We computed density of states near the Fermi level and work function with BLYP in Quantum ESPRESSO for 9 films that contain nickel, and the table gives the results. The structures used here had already been relaxed with PBEsol.

```json
[
  {"crystal": "InNi(10-10)", "crystal structure": "–", "film": "8 Å, In at the surface", "DOS within 0.2 eV of the Fermi level (states/eV per atom)": 0.668, "work function (eV)": 3.823},
  {"crystal": "AlInCoNi(110)", "crystal structure": "–", "film": "8 Å, In at the surface", "DOS within 0.2 eV of the Fermi level (states/eV per atom)": 0.588, "work function (eV)": 3.847},
  {"crystal": "In3Ni5Bi2(10-10)", "crystal structure": "–", "film": "8 Å, Bi at the surface", "DOS within 0.2 eV of the Fermi level (states/eV per atom)": 0.698, "work function (eV)": 4.006},
  {"crystal": "Ni2SiGe(010)", "crystal structure": "Pmc2_1", "film": "16.9 Å", "DOS within 0.2 eV of the Fermi level (states/eV per atom)": 0.420, "work function (eV)": 4.079},
  {"crystal": "Al2In3Ni5(10-10)", "crystal structure": "–", "film": "8 Å, Al at the surface", "DOS within 0.2 eV of the Fermi level (states/eV per atom)": 0.557, "work function (eV)": 4.094},
  {"crystal": "In3Ni5Ge2(10-10)", "crystal structure": "–", "film": "8 Å, Ge at the surface", "DOS within 0.2 eV of the Fermi level (states/eV per atom)": 0.688, "work function (eV)": 4.290},
  {"crystal": "Al2CoNi(110)", "crystal structure": "–", "film": "8 Å, Al at the surface", "DOS within 0.2 eV of the Fermi level (states/eV per atom)": 0.619, "work function (eV)": 4.422},
  {"crystal": "NiCu3(111)", "crystal structure": "Cu3Au type", "film": "8.2 Å", "DOS within 0.2 eV of the Fermi level (states/eV per atom)": 0.470, "work function (eV)": 4.569},
  {"crystal": "Ni4SiGe(100)", "crystal structure": "Pmn2_1", "film": "7.5 Å", "DOS within 0.2 eV of the Fermi level (states/eV per atom)": 0.655, "work function (eV)": 4.585}
]
```

The work function runs from 3.823 eV for InNi(10-10) up to 4.585 eV for Ni4SiGe(100). For these crystals, the density of states near the Fermi level does not follow the work function in any consistent way.